### Computed mean nearest-neighbour distance, Debye temperature and Poisson's ratio for crystals of space group I4/m that contain tellurium

Listed here are 6 crystals of space group I4/m that contain tellurium with their mean nearest-neighbour distance, Debye temperature and Poisson's ratio, calculated with PBEsol in VASP.

| crystal | mean nearest-neighbour distance (Å) | elastic Debye temperature (K) | Poisson's ratio |
|---|---|---|---|
| B2Te5 | 2.38 | 224.85 | 0.1514 |
| Ga2Te5 | 2.70 | 189.63 | 0.1603 |
| In2Te5 | 2.86 | 160.25 | 0.1956 |
| In2TeS4 | 2.52 | 201.80 | 0.2097 |
| Tl2TeS4 | 2.59 | 144.93 | 0.2512 |
| Tl2Te5 | 2.92 | 124.61 | 0.2576 |

There is a tendency for the mean nearest-neighbour distance to decrease as the Debye temperature increases. An exception is Ga2Te5. Its Debye temperature is higher than that of Tl2TeS4 (189.63 K against 144.93 K), but its mean nearest-neighbour distance is larger: 2.70 Å against 2.59 Å. At 2.92 Å, the mean nearest-neighbour distance of Tl2Te5 is the largest in the set. The mean nearest-neighbour distance of B2Te5 is the smallest, at 2.38 Å.